**Calculated formation energy, band gap, density and lattice parameter a for crystals of space group R3**

The table below lists formation energy, band gap, density and lattice parameter a for 8 crystals of space group R3. All values were calculated with N12 in VASP.

\begin{tabular}{lrrrr}
\hline
crystal & formation energy (eV/atom) & band gap (eV) & density (g/cm³) & a (Å) \\
\hline
Co3PdSi3Ge & -0.66 & 0.00 & 7.724 & 6.398 \\
Co3NiSi3Ge & -0.73 & 0.00 & 7.304 & 6.295 \\
Co3IrSi3Ge & -0.75 & 0.00 & 9.348 & 6.401 \\
TiZn2PbO6 & -1.67 & 1.90 & 7.186 & 5.248 \\
TiZn2SnO6 & -1.95 & 2.74 & 6.148 & 5.168 \\
TiZn2GeO6 & -1.96 & 2.66 & 5.916 & 5.029 \\
ZrTiZn2O6 & -2.44 & 3.16 & 5.638 & 5.169 \\
HfTiZn2O6 & -2.48 & 3.10 & 7.061 & 5.153 \\
\hline
\end{tabular}

The trend is negative. Crystals whose band gap is larger usually show a lower formation energy. TiZn2SnO6 and TiZn2GeO6 do not fit. With 2.74 eV against 2.66 eV, TiZn2SnO6 has the larger band gap. Its formation energy, -1.95 eV/atom, is nonetheless higher than that of TiZn2GeO6, -1.96 eV/atom. Going down the group, with all else fixed, the band gap changes direction: TiZn2GeO6 2.66 eV, TiZn2SnO6 2.74 eV, TiZn2PbO6 1.90 eV.